We look at 12 crystals of space group P-4m2 in this table. The band gap and mean nearest-neighbour distance were calculated with MS2, using VASP. The column for mean atomic mass needs no calculation. The formula gives it directly.

```
crystal  band gap (eV)  mean nearest-neighbour distance (Å)  mean atomic mass (u)
ScAlN2             2.3                                 1.97                  25.0
Hf3NbO8            0.0                                 2.05                  63.0
Si2GeC             0.0                                 2.07                  35.2
GaBP2              0.8                                 2.10                  35.6
LaNbO4             1.6                                 2.17                  49.3
GaAlP2             2.0                                 2.36                  39.7
CdZnS2             1.8                                 2.40                  60.5
GaAlAs2            1.5                                 2.45                  61.6
Hg2SeS             0.0                                 2.60                 128.1
CdPbS2             1.4                                 2.64                  95.9
GaAlSb2            0.7                                 2.65                  85.1
HgPbSe2            0.3                                 2.75                 141.4
```

- Compare the mean nearest-neighbour distance with the mean atomic mass. On the whole, a larger mean nearest-neighbour distance comes with a higher mean atomic mass.
- GaAlP2 and Hf3NbO8 break the pattern. GaAlP2 has the larger mean nearest-neighbour distance, at 2.36 Å against 2.05 Å. Its mean atomic mass, 39.7 u, is lower than the 63.0 u of Hf3NbO8.
- Of all crystals here, HgPbSe2 has the largest mean nearest-neighbour distance: 2.75 Å. ScAlN2 has the smallest mean nearest-neighbour distance: 1.97 Å.
- In the series GaAlP2 2.36 Å, GaAlAs2 2.45 Å, GaAlSb2 2.65 Å, one element moves down its group. The mean nearest-neighbour distance goes up every time.